The data set covers 13 crystals that contain phosphorus. For each crystal it gives formation energy and volume per atom, calculated with PBE using VASP.

```json
[
  {"crystal": "AlGaIn2P4", "structure": "P3m1", "formation energy (eV/atom)": -0.34, "volume per atom (Å³)": 23.57},
  {"crystal": "CoW2AsP2", "structure": "C2/m", "formation energy (eV/atom)": -0.24, "volume per atom (Å³)": 14.62},
  {"crystal": "AlGaIn2As2P2", "structure": "Cm", "formation energy (eV/atom)": -0.32, "volume per atom (Å³)": 24.96},
  {"crystal": "AlAuPt10P2", "structure": "Pmmm", "formation energy (eV/atom)": -0.39, "volume per atom (Å³)": 15.64},
  {"crystal": "Mn4Ir7P6", "structure": "I4/mmm", "formation energy (eV/atom)": -0.34, "volume per atom (Å³)": 14.35},
  {"crystal": "Al2In5As3P4", "structure": "R3m", "formation energy (eV/atom)": -0.29, "volume per atom (Å³)": 26.00},
  {"crystal": "MgCuPCl", "structure": "Pmm2", "formation energy (eV/atom)": -0.54, "volume per atom (Å³)": 22.82},
  {"crystal": "LuYBiP", "structure": "R3m", "formation energy (eV/atom)": -1.18, "volume per atom (Å³)": 26.00},
  {"crystal": "Ba2Pd4Bi3P", "structure": "P4mm", "formation energy (eV/atom)": -0.55, "volume per atom (Å³)": 26.42},
  {"crystal": "Al6SbAs4P", "structure": "R3", "formation energy (eV/atom)": -0.43, "volume per atom (Å³)": 24.05},
  {"crystal": "Al4Ga2Sb4AsP", "structure": "P3m1", "formation energy (eV/atom)": -0.23, "volume per atom (Å³)": 27.34},
  {"crystal": "In2AsP", "structure": "P2_1/m", "formation energy (eV/atom)": -0.12, "volume per atom (Å³)": 28.42},
  {"crystal": "Al2GaP3", "structure": "Cc", "formation energy (eV/atom)": -0.56, "volume per atom (Å³)": 20.86}
]
```

The formation energy does not follow the volume per atom in any clear way here. LuYBiP and Ba2Pd4Bi3P have nearly the same volume per atom, 26.00 Å³ and 26.42 Å³. Their formation energies differ clearly, at -1.18 eV/atom and -0.55 eV/atom. The formation energy ranges from -1.18 eV/atom for LuYBiP to -0.12 eV/atom for In2AsP. For the 6 crystals that contain arsenic, the formation energy averages -0.27 eV/atom. For all others it averages -0.56 eV/atom. Not every crystal listed here is known to be synthesizable. Some are hypothetical.